# Computed volume per atom and Fermi velocity for crystals of space group P4/mmm

For 10 crystals of space group P4/mmm, the volume per atom and Fermi velocity were calculated with LDA using the unnamed code and are given below. The column of mean atomic mass is derived from the formula alone.

\begin{tabular}{lrrr}
\hline
crystal & volume per atom (Å³) & mean atomic mass (u) & mean Fermi velocity (×10⁵ m/s) \\
\hline
HfTiN2 & 10.242 & 64 & 7.812 \\
CoCuAg2 & 13.336 & 85 & 3.200 \\
TiMoN2 & 9.391 & 43 & 5.759 \\
Al3Co & 13.512 & 35 & 5.810 \\
LiNiCu2 & 10.523 & 48 & 5.177 \\
NiRu & 11.632 & 80 & 4.004 \\
TiInN2 & 10.812 & 48 & 4.522 \\
NiCu & 10.395 & 61 & 3.061 \\
GaAuO2 & 12.494 & 75 & 2.304 \\
ZnAg & 14.556 & 87 & 14.696 \\
\hline
\end{tabular}

The Fermi velocity spans from 2.304 ×10⁵ m/s for GaAuO2 to 14.696 ×10⁵ m/s for ZnAg. The data give no clear link between the Fermi velocity and the mean atomic mass.